# Transverse speed of sound, Young's modulus and Poisson's ratio of crystals of four elements from calculation

Calculations with PET-OMAD-S in UPET 0.3.1 provided the transverse speed of sound, Young's modulus and Poisson's ratio of the 17 crystals of four elements listed here.

```
crystal      structure  transverse speed of sound (km/s)  Young's modulus (GPa)  Poisson's ratio
Ti2Ta4WC7           Cm                              3.64                  409.0            0.264
Ti2Mo2CN3          R3m                              4.31                  351.6            0.294
TiMoSi2Ge2          C2                              3.96                  256.1            0.221
HfPdRuSi2        I-4m2                              3.08                  237.7            0.289
Rb2NbBiO6        Fm-3m                              3.71                  227.4            0.224
AlCo2CuO4         C2/m                              3.72                  209.4            0.314
CaMgMo2N6           Cm                              3.33                  116.4            0.286
AlGa2SbP2        I-4m2                              2.89                   90.9            0.276
Al8Sb3As2P3         Pm                              3.08                   86.2            0.278
CaMo2PbO8          I-4                              2.31                   80.3            0.317
Na2In2Se3S          Cm                              2.24                   61.6            0.254
AlIn2SbAs2       I-4m2                              2.12                   60.4            0.304
Pb6Te2Se3S          Pm                              1.66                   59.1            0.289
GeSn2TeSe3          Cm                              1.71                   47.2            0.322
Ga4CdBi4S          R3m                              1.55                   44.0            0.326
Li2AlInSe4         I-4                              1.92                   39.1            0.316
MgCd7Te5Se3         Cm                              1.53                   35.3            0.361
```

In this set, TiMoSi2Ge2 has the lowest Poisson's ratio, 0.221, and MgCd7Te5Se3 the highest, 0.361. As a tendency, the Young's modulus is lower for the crystals with a higher Poisson's ratio. The tendency fails for Ti2Mo2CN3 and Na2In2Se3S. Although Ti2Mo2CN3 has the higher Poisson's ratio, 0.294 against 0.254, its Young's modulus of 351.6 GPa is higher than the 61.6 GPa of Na2In2Se3S. The Poisson's ratio hardly distinguishes AlCo2CuO4 from Li2AlInSe4, at 0.314 and 0.316. The Young's modulus, at 209.4 GPa and 39.1 GPa, does. The 3 crystals that contain tellurium have a mean Poisson's ratio of 0.324. For the others, the mean is 0.283.